**Table of minimum direct gap and electron affinity for films that contain fluorine**

Below are 9 films that contain fluorine. For each, the minimum direct gap and electron affinity were calculated. The calculations used HSE06@PBE in GPAW 26.7.0. All structures had first been relaxed with PBE.

| crystal | crystal structure | film | minimum direct gap (eV) | electron affinity (eV) |
|---|---|---|---|---|
| KF(001) | rock salt | 13.6 Å | 7.112 | 0.67 |
| Na4H3F(110) | P4/mmm | 7.2 Å | 4.397 | 0.72 |
| SrF2(311) | fluorite | 5.3 Å | 6.755 | 1.20 |
| CaIF(11-20) | P6_3/mmc | 11.0 Å | 4.722 | 1.83 |
| KAlF4(100) | I-4m2 | 14.6 Å | 8.378 | 2.40 |
| MgF2(100) | rutile | 9.4 Å | 8.712 | 2.76 |
| Na3Ag2F5(010) | Immm | 7.3 Å | 3.490 | 3.24 |
| K3Ag2F5(001) | – | 14 Å, Ag at the surface | 4.527 | 4.14 |
| CdF2(111) | fluorite | 6.3 Å | 5.473 | 4.77 |

The electron affinity is largest for CdF2(111) and smallest for KF(001). The values are 4.77 eV and 0.67 eV. Knowing the electron affinity of a crystal in this table says little about its minimum direct gap.